# Calculated mean nearest-neighbour distance and density of crystals that contain niobium

For 8 crystals that contain niobium, the mean nearest-neighbour distance and density were calculated with RPBE, using VASP 6.6.1. The results are given in the following table. Unlike the other columns, the mean atomic mass was derived from the formula of each crystal rather than calculated.

\begin{tabular}{lrrrr}
\hline
crystal & structure & mean nearest-neighbour distance (Å) & mean atomic mass (u) & density (g/cm³) \\
\hline
NbB2 & P6/mmm & 2.03 & 38.2 & 6.672 \\
NbO2 & P4\_2/mnm & 2.04 & 41.6 & 5.679 \\
Ta3Nb2VN6 & P3 & 2.07 & 72.0 & 10.387 \\
NbMoN2 & P-6m2 & 2.20 & 54.2 & 8.438 \\
NbWC2 & P4/mmm & 2.23 & 75.2 & 11.307 \\
NbN & I4\_1md & 2.23 & 53.5 & 8.008 \\
NbP & I4\_1md & 2.56 & 61.9 & 6.297 \\
NbAs & I4\_1md & 2.65 & 83.9 & 7.683 \\
\hline
\end{tabular}

Of the crystals in the table, NbAs had the largest mean nearest-neighbour distance, at 2.65 Å, and NbB2 the smallest, at 2.03 Å. Crystals with a higher mean atomic mass generally also had a larger mean nearest-neighbour distance. This did not hold for Ta3Nb2VN6 and NbN. The mean atomic mass of Ta3Nb2VN6, 72.0 u, exceeded that of NbN, 53.5 u, but the mean nearest-neighbour distance of Ta3Nb2VN6 was smaller, at 2.07 Å against 2.23 Å. The series NbN 2.23 Å, NbP 2.56 Å, NbAs 2.65 Å showed a mean nearest-neighbour distance that rose with each step down the group.